**Densities of states near the Fermi level, crystals of space group R-3m**

Calculated densities of states near the Fermi level of 8 crystals of space group R-3m. Method revTPSS, program VASP 6.6.1. Prior structure relaxation: r2SCAN. Mean atomic mass: from the formula, not from the calculations.

| crystal | DOS within 0.2 eV of the Fermi level (states/eV per atom) | mean atomic mass (u) |
|---|---|---|
| V3Sb2 | 0.8 | 79.3 |
| NbWSi2 | 0.7 | 83.2 |
| VGaO2 | 0.7 | 38.2 |
| TiVN2 | 0.6 | 31.7 |
| HfTi2V2N5 | 0.5 | 44.6 |
| HgPbTe2 | 0.3 | 165.7 |
| NaSn2As2 | 0.3 | 82.1 |
| Ti5Al2C3 | 0.3 | 32.9 |

Mean density of states near the Fermi level: 0.7 states/eV per atom for the 4 crystals that contain vanadium, 0.4 states/eV per atom for the rest. No clear link between density of states near the Fermi level and mean atomic mass appears here.